# Crystals that contain cadmium: Young's modulus, elastic constant C13 and transverse speed of sound

Here we collect 11 crystals that contain cadmium. For each, the Young's modulus, elastic constant C13 and transverse speed of sound were calculated with PET-MAD-S 1.6+D3(BJ), using UPET.

| crystal | Young's modulus (GPa) | C13 (GPa) | transverse speed of sound (km/s) |
|---|---|---|---|
| Cd3Hg2Se2S3 (R3m) | 36.30 | 42.46 | 1.45 |
| Cd4HgTe3Se2 (R3m) | 35.83 | 30.93 | 1.46 |
| AlCd2AgTe4 (I-42m) | 37.07 | 38.67 | 1.56 |
| Cd2TeS (P3m1) | 39.27 | 35.93 | 1.63 |
| Cd2SeS (P-4m2) | 39.57 | 51.25 | 1.65 |
| Zn2Cd4TeS5 (P3m1) | 49.44 | 43.28 | 1.92 |
| CdCu2SiSe4 (I-42m) | 63.18 | 56.46 | 2.07 |
| BaCd2SeC (P3m1) | 82.88 | 41.84 | 2.26 |
| CdGeAs2 (I-42d) | 76.85 | 50.80 | 2.30 |
| Mg3CdSeS3 (P3m1) | 50.44 | 40.04 | 2.44 |
| CdSiAs2 (I-42d) | 87.71 | 52.92 | 2.59 |

There is a general tendency for the transverse speed of sound to be higher in crystals whose Young's modulus is higher. An exception appears with BaCd2SeC and Mg3CdSeS3. The transverse speed of sound of BaCd2SeC is lower (2.26 km/s, against 2.44 km/s for Mg3CdSeS3), even though BaCd2SeC has the higher Young's modulus (82.88 GPa, against 50.44 GPa). For the Young's modulus, the two extremes are CdSiAs2, at 87.71 GPa, and Cd4HgTe3Se2, at 35.83 GPa.